Table of bulk modulus, formation energy and elastic constant C33 for crystals that contain tantalum

The table lists the bulk modulus, formation energy and elastic constant C33 of 12 crystals that contain tantalum, calculated with PET-OMAD-S in UPET.

| crystal | bulk modulus (GPa) | formation energy (eV/atom) | C33 (GPa) |
|---|---|---|---|
| TiTa2Nb2N5 (I4/mmm) | 302 | -1.3270 | 590.9 |
| Ta5Nb3C8 (R3m) | 293 | -0.6681 | 430.1 |
| TaMoCN (R3m) | 288 | -0.5918 | 422.6 |
| Ta3WSi4C8 (I-4m2) | 210 | 0.2102 | 325.3 |
| Ta3ZnMo3Ge (R3) | 204 | -0.1383 | 309.9 |
| TaNb2P3 (P-6m2) | 182 | -1.0690 | 371.9 |
| Ta2Nb (CdI2 type) | 167 | -0.0062 | 200.9 |
| ZrTiTa12 (R-3) | 161 | 0.0339 | 198.9 |
| TaAl7Rh3W (P312) | 159 | -0.3816 | 287.3 |
| Ta3SiGe2 (P-3m1) | 156 | -0.0482 | 181.8 |
| ZrTi2Ta2Si5 (R3m) | 131 | -0.4057 | 145.6 |
| YTaGa3Ag3 (P-4m2) | 99 | -0.1435 | 141.4 |

Crystals with a higher bulk modulus mostly have a higher elastic constant C33 as well. Not all crystals follow this. Ta3WSi4C8 has a higher bulk modulus than TaNb2P3 (210 GPa against 182 GPa) but a lower elastic constant C33 (325.3 GPa against 371.9 GPa).